Screening of point defects in crystals that contain silicon: maximum shift of a host atom, density of states near the Fermi level and defect formation energy

The 8 point defects in crystals that contain silicon considered here were each calculated with PBEsol, using VASP, and their maximum shift of a host atom, density of states near the Fermi level and defect formation energy are collected in the table.

```
crystal,crystal structure,defect,max. shift of a host atom (Å),DOS within 0.4 eV of the Fermi level (states/eV per atom),defect formation energy (eV)
SrTiSi2,Pmc2_1,"Sr vacancy, cell of 31 atoms",0.41,0.81,2.346
ZrTiSi2,Pmc2_1,"Zr vacancy, cell of 31 atoms",0.17,0.47,3.790
Pd2Si,I4/mmm,"Si-on-Pd antisite, +1.5% biaxial strain in the (001) plane, cell of 24 atoms",0.05,0.45,0.795
Hf3Ti4TaSi8,Pm,"Ta interstitial, cell of 33 atoms",2.89,0.42,5.084
PdPtSi,I-4m2,"Pt-on-Si antisite, cell of 24 atoms",0.13,0.42,3.385
CoNiSi4,Pmmn,"Si-on-Co antisite, cell of 24 atoms",0.13,0.31,3.925
Si3C,R-3m,"Si vacancy (next to 3 C), cell of 31 atoms",0.20,0.26,3.842
SiSn,R3m,"O interstitial, cell of 31 atoms",0.40,0.11,-3.846
```

The maximum shift of a host atom ranges from 0.05 Å for the Si-on-Pd antisite in Pd2Si to 2.89 Å for the Ta interstitial in Hf3Ti4TaSi8. The data do not indicate a systematic dependence of the defect formation energy on the maximum shift of a host atom. Averaged over the 3 crystals that contain titanium, the maximum shift of a host atom is 1.16 Å. The remaining crystals average 0.18 Å. Only neutral defects are considered, and the energies refer to exchange of atoms with the pure elements.